We calculated the volumes per atom of 13 crystals of two elements with PW91. The calculations were run in VASP. The results are in the table. The mean atomic mass follows from the formula alone. It is not a result of the calculations.

| crystal | volume per atom (Å³) | mean atomic mass (u) |
|---|---|---|
| CdO (rock salt) | 13.6 | 64.2 |
| TaN (NiAs type) | 11.0 | 97.5 |
| Au2Pb (cubic Laves) | 22.3 | 200.4 |
| MgTe (wurtzite) | 34.4 | 76.0 |
| AlCl (rock salt) | 28.1 | 31.2 |
| CaNi2 (cubic Laves) | 15.5 | 52.5 |
| Mg3Sb2 (P-3m1) | 26.6 | 63.3 |
| Cu3Au (Cu3Au type) | 13.6 | 96.9 |
| GaP (wurtzite) | 20.9 | 50.3 |
| WC (WC type) | 10.6 | 97.9 |
| TaF3 (ReO3 type) | 17.6 | 59.5 |
| PbO2 (P4_2/mnm) | 14.8 | 79.7 |
| PbSe (rock salt) | 30.0 | 143.1 |

In the table, the volume per atom ranges from 10.6 Å³ for WC to 34.4 Å³ for MgTe. So MgTe has the largest volume per atom and WC the smallest volume per atom. The mean atomic mass does not tell us much about the volume per atom in this table. There is no clear pattern.